The table lists the density and Debye temperature of 12 crystals that contain lanthanum. All values were calculated with PET-MAD-S 1.6 in UPET 0.3.1.

| crystal | density (g/cm³) | elastic Debye temperature (K) |
|---|---|---|
| LaTlHg2 (Heusler) | 11.847 | 101.47 |
| LaRu3B2 (P6/mmm) | 9.403 | 419.37 |
| LaPd2Sn (P4/mmm) | 9.107 | 161.70 |
| SrLaBi (I4/mmm) | 6.640 | 179.77 |
| LaAs (rock salt) | 6.096 | 289.69 |
| LiLaCu2P2 (P-3m1) | 5.739 | 370.88 |
| LaLuV2O8 (I-4m2) | 5.396 | 374.63 |
| La3ScC (Pm-3m) | 5.359 | 205.69 |
| Li4La4SiGe5 (Cm) | 5.335 | 318.50 |
| LaAl3C3 (P6_3/mmc) | 4.517 | 693.95 |
| SrLa (R-3m) | 4.428 | 128.82 |
| LaMg (CsCl type) | 4.292 | 205.00 |

LaTlHg2 shows the highest density in the table, with 11.847 g/cm³. LaMg lies at the other end, with 4.292 g/cm³. The density and the Debye temperature do not appear to be related in any clear way in these data.

Such results say nothing about whether each crystal can actually be made. Some of the crystals have so far been described only on paper.